We look at 17 crystals of space group I-4m2 in this table. The columns hold the elastic constant C11, elastic constant C12, density and Young's modulus. Every value was calculated with the unnamed plane-wave code using PBEsol.

```
crystal,C11 (GPa),C12 (GPa),density (g/cm³),Young's modulus (GPa)
In5Bi2P3,86,26,6.02,54.9
GaIn2Sb3,79,21,5.65,58.7
Ga2AgAsSe2,101,31,5.58,63.3
GaIn2SbAs2,92,27,5.59,66.6
In2CuAsS2,114,35,5.18,66.9
AlGa4Sb5,99,20,5.30,77.4
Ga3Sb2As,107,22,5.51,84.4
AlCuAu2,184,175,13.48,86.0
Ga2InAs3,116,26,5.42,89.2
ZrTi2WSi4,328,47,6.09,98.9
SiC,317,24,3.16,118.6
SiGe9,146,20,5.03,122.9
ZnGaCuIr,236,152,12.34,160.6
NbWO4,752,98,8.50,286.8
Zr2HfTiN4,597,115,8.65,418.1
Hf2TiNbN4,653,118,10.73,424.4
ZrHf2TiN4,609,115,10.35,424.6
```

Now compare elastic constant C11 and Young's modulus. Crystals with a higher elastic constant C11 mostly have a higher Young's modulus as well. This is a tendency, not a strict rule. The trend does not hold for every pair. Compare ZrTi2WSi4 with SiGe9. The elastic constant C11 of ZrTi2WSi4 is 328 GPa, that of SiGe9 is 146 GPa. But the Young's modulus of ZrTi2WSi4 is lower, at 98.9 GPa against 122.9 GPa. We see the same kind of exception for NbWO4 and ZrHf2TiN4. The elastic constant C11 is higher for NbWO4 (752 GPa) than for ZrHf2TiN4 (609 GPa). The Young's modulus does not follow. It is lower for NbWO4 (286.8 GPa) than for ZrHf2TiN4 (424.6 GPa). Split the table in two. The 3 crystals that contain hafnium have a mean Young's modulus of 422.4 GPa. The others have a mean of 102.5 GPa.